## Change in volume per atom, distance to the site's neighbours and density of states near the Fermi level for a set of point defects in crystals that contain copper

Calculations with r2SCAN in the unnamed plane-wave code gave the change in volume per atom, distance to the site's neighbours and density of states near the Fermi level of 8 point defects in crystals that contain copper, which are collected in this table.

\begin{tabular}{lrrrrr}
\hline
crystal & crystal structure & defect & change in volume (\%) & mean distance to neighbours (Å) & DOS within 0.4 eV of the Fermi level (states/eV per atom) \\
\hline
CaCuO2 & P4/mmm & S-doped, cell of 32 atoms & 4.6 & 2.0905 & 0.18 \\
Ba2CuO3 & Immm & F-doped, cell of 30 atoms & 1.7 & 2.3294 & 0.10 \\
Al2Cu & I4/mcm & 25\% Cd & 8.3 & 2.6987 & 0.29 \\
HfCu2P2 & P-3m1 & Ta-doped, cell of 30 atoms & -0.9 & 2.6122 & 0.21 \\
Cu3AsS4 & I-42m & Sn-doped, cell of 32 atoms & 1.6 & 2.4128 & 0.32 \\
Cu & fcc & Ge-doped, cell of 27 atoms & 1.1 & 2.5582 & 0.30 \\
KCu4S3 & P4/mmm & Ba-doped, cell of 32 atoms & -0.5 & 3.5748 & 0.44 \\
CuPt & R-3m & Au-doped, cell of 32 atoms & 0.5 & 2.7078 & 0.46 \\
\hline
\end{tabular}

No crystal in the table had a density of states near the Fermi level above that of Au-doped CuPt, which was 0.46 states/eV per atom, or below that of F-doped Ba2CuO3, which was 0.10 states/eV per atom. Crystals with a larger distance to the site's neighbours mostly had a higher density of states near the Fermi level as well.

Al2Cu with 25% Cd and Sn-doped Cu3AsS4 went against this. With a distance to the site's neighbours of 2.6987 Å, Al2Cu with 25% Cd exceeded Sn-doped Cu3AsS4, at 2.4128 Å, yet the density of states near the Fermi level of Al2Cu with 25% Cd was 0.29 states/eV per atom and thus lower than the 0.32 states/eV per atom of Sn-doped Cu3AsS4. Al2Cu with 25% Cd and Au-doped CuPt had nearly the same distance to the site's neighbours, 2.6987 Å and 2.7078 Å, but clearly different densities of states near the Fermi level, 0.29 states/eV per atom and 0.46 states/eV per atom.